**Results for crystals that contain tantalum: formation energy and volume per atom**

For 12 crystals that contain tantalum, the formation energy and volume per atom were calculated with SevenNet-l3i5, using SevenNet. The values are collected below. Unlike the other columns, the mean atomic mass comes from the formula, not from the calculations.

```
crystal	structure	formation energy (eV/atom)	mean atomic mass (u)	volume per atom (Å³)
Sr4Ta2AlGaO12	P4/m	-2.88	50	12.5
BaNaZrTaO6	F-43m	-2.93	53	14.1
TaAsO4	Pmn2_1	-1.95	53	13.5
K2TaBiO6	Amm2	-1.87	56	14.4
NdYTa2O8	P2	-3.23	60	13.1
Zr2TaC3	P-6m2	-0.55	67	14.8
Ta2Sn2Pb4O13	Imm2	-1.92	78	14.8
Ta3NbC4	P2/c	-0.61	85	11.3
Ta3Si4Ge2	C222	-0.38	89	15.3
Hf2TaC2N	P-3m1	-1.22	96	11.8
Ta2Cl	C2/m	-0.08	132	18.5
Ta3Mo2	Fmmm	-0.06	147	17.3
```

The formation energy is highest for Ta3Mo2 (-0.06 eV/atom) and lowest for NdYTa2O8 (-3.23 eV/atom). As a tendency, the crystals with the higher mean atomic masses are also those with the higher formation energies, with some exceptions. This does not hold for NdYTa2O8 against TaAsO4. With 60 u its mean atomic mass is higher than the 53 u of TaAsO4, but its formation energy is lower: -3.23 eV/atom compared with -1.95 eV/atom. Hf2TaC2N and Zr2TaC3 also go against the trend. Hf2TaC2N has the higher mean atomic mass (96 u against 67 u), yet its formation energy is lower (-1.22 eV/atom against -0.55 eV/atom). The 6 crystals that contain oxygen have a mean formation energy of -2.46 eV/atom, the others one of -0.48 eV/atom. These calculations say nothing about whether each crystal can be made, and some of them exist only on paper.